We calculated the band gap, Poisson's ratio and shear modulus of 8 crystals that contain calcium with PBEsol, using GPAW. The table shows the results.

```
crystal        structure  band gap (eV)  Poisson's ratio  shear modulus (GPa)
SrCaMg4Sb4          C2/m            0.8             0.23                 27.4
Ca3SeO2            P-3m1            1.2             0.24                 53.3
CaMgGe      half-Heusler            0.6             0.22                 30.5
CaAlSbO           P6_3mc            1.3             0.26                 33.2
Ca4Se3O            Pm-3m            1.9             0.22                 39.0
Ca3BiN             Pm-3m            0.3             0.17                 50.7
CaGa2Se4             I-4            2.1             0.27                 15.3
Ca2PCl              R-3m            1.3             0.25                 23.7
```

- The Poisson's ratio of CaGa2Se4, 0.27, is the highest value in the table, and that of Ca3BiN, 0.17, is the lowest.
- Crystals with a larger band gap mostly have a higher Poisson's ratio as well.
- The tendency does not hold for Ca4Se3O and Ca3SeO2. Although the band gap of Ca4Se3O is larger (1.9 eV against 1.2 eV), its Poisson's ratio is lower (0.22 against 0.24).

The band gaps here come from PBEsol, which usually gives smaller values than measurements.